**Computed mean nearest-neighbour distance, surface energy, minimum direct gap and electron affinity for films with (001) faces**

We report here the mean nearest-neighbour distance, surface energy, minimum direct gap and electron affinity of 16 films with (001) faces, each calculated with PBEsol in VASP 6.6.1.

| crystal | crystal structure | film | mean nearest-neighbour distance (Å) | surface energy (J/m²) | minimum direct gap (eV) | electron affinity (eV) |
|---|---|---|---|---|---|---|
| CO2(001) | P4_12_12 | 4.2 Å | 1.291 | −0.4 | 5.4 | 3.91 |
| KI(001) | rock salt | 7.0 Å | 3.468 | 0.1 | 4.1 | 1.74 |
| AgCl(001) | rock salt | 10.9 Å | 2.692 | 0.2 | 2.2 | 4.50 |
| WPbO4(001) | I4_1/a | 6.0 Å | 1.929 | 0.3 | 2.7 | 3.48 |
| Ag2CO3(001) | P2_1/m | 14.8 Å | 1.570 | 0.4 | 0.9 | 5.39 |
| SrS(001) | rock salt | 9.0 Å | 2.957 | 0.4 | 2.4 | 2.15 |
| BaZrS3(001) | Pnma | 6.9 Å | 2.553 | 0.5 | 1.6 | 4.39 |
| InSe(001) | Pnnm | 6.2 Å | 2.564 | 0.5 | 0.7 | 4.68 |
| HfTiO4(001) | C2/m | 6.5 Å | 1.889 | 0.6 | 3.4 | 3.44 |
| HfMoN2O2(001) | C2/m | 13.0 Å | 1.877 | 0.6 | 1.3 | 5.74 |
| ScInO3(001) | C2/m | 6.6 Å | 2.094 | 0.7 | 2.9 | 3.83 |
| Mg2ZnO3(001) | I4/mmm | 12.7 Å | 2.098 | 1.0 | 3.1 | 2.36 |
| RuSe2(001) | Pa-3 | 12.0 Å | 2.405 | 1.2 | 0.5 | 4.56 |
| Y2O3(001) | P-42_1c | 8.8 Å | 2.086 | 1.3 | 2.6 | 1.66 |
| YWN3(001) | C2/c | 8.7 Å | 1.922 | 1.7 | 1.6 | 4.04 |
| BeO(001) | P4_2/mnm | 9.4 Å | 1.585 | 1.9 | 5.4 | 1.55 |

Crystals with a larger electron affinity tend to have a smaller minimum direct gap. For CO2(001) and Y2O3(001), the trend does not hold: the electron affinity is 3.91 eV for CO2(001) and 1.66 eV for Y2O3(001), whereas the minimum direct gap is 5.4 eV and 2.6 eV, respectively, so the minimum direct gap of CO2(001) is larger.